# Transverse speed of sound, longitudinal speed of sound and minimum optical phonon frequency of crystals that contain copper

Below are the transverse speed of sound, longitudinal speed of sound and minimum optical phonon frequency of 13 crystals that contain copper. Each value comes from a PET-OMAD-S calculation carried out in UPET 0.3.1.

```
crystal      structure  transverse speed of sound (km/s)  longitudinal speed of sound (km/s)  min. optical phonon at Γ (cm⁻¹)
HfCuAgHgS4         I-4                               1.5                                 3.7                            36.87
CuRu              R-3m                               2.7                                 5.5                           138.81
AlCuPt            Imm2                               2.3                                 4.6                           122.52
AlCu2Ag2          I4mm                               1.9                                 4.3                            97.73
LiCu2Si        Heusler                               2.9                                 5.5                           130.86
Al2Cu5Ag          R-3m                               1.9                                 4.6                            65.11
Ti3Al6CuPt2       Imm2                               2.9                                 5.4                            64.91
InCuSn            P4mm                               0.8                                 2.8                            12.41
HfZnCu2        Heusler                               1.8                                 4.1                           140.60
BaCu2Se2        I4/mmm                               1.9                                 3.7                            57.44
CuAuPdSn2         P3m1                               1.3                                 3.5                            23.55
SrCu2Se2        I4/mmm                               1.9                                 3.9                            80.69
CuGePS             R3m                               2.9                                 5.5                            65.74
```

- Among these crystals, InCuSn has the lowest minimum optical phonon frequency, 12.41 cm⁻¹, and HfZnCu2 the highest, 140.60 cm⁻¹.
- Crystals with a higher minimum optical phonon frequency tend to have a higher longitudinal speed of sound as well.
- Not every pair fits, however. Compared with CuGePS, HfZnCu2 has the higher minimum optical phonon frequency, 140.60 cm⁻¹ against 65.74 cm⁻¹, and still its longitudinal speed of sound of 4.1 km/s is lower than the 5.5 km/s of CuGePS.
- AlCu2Ag2 and Ti3Al6CuPt2 also go against the tendency. With 97.73 cm⁻¹ for AlCu2Ag2 and 64.91 cm⁻¹ for Ti3Al6CuPt2, AlCu2Ag2 has the higher minimum optical phonon frequency, and yet its longitudinal speed of sound of 4.3 km/s is lower than that of Ti3Al6CuPt2 at 5.4 km/s.
- Although the minimum optical phonon frequency of CuRu (138.81 cm⁻¹) is close to that of HfZnCu2 (140.60 cm⁻¹), their longitudinal speeds of sound differ clearly: 5.5 km/s against 4.1 km/s.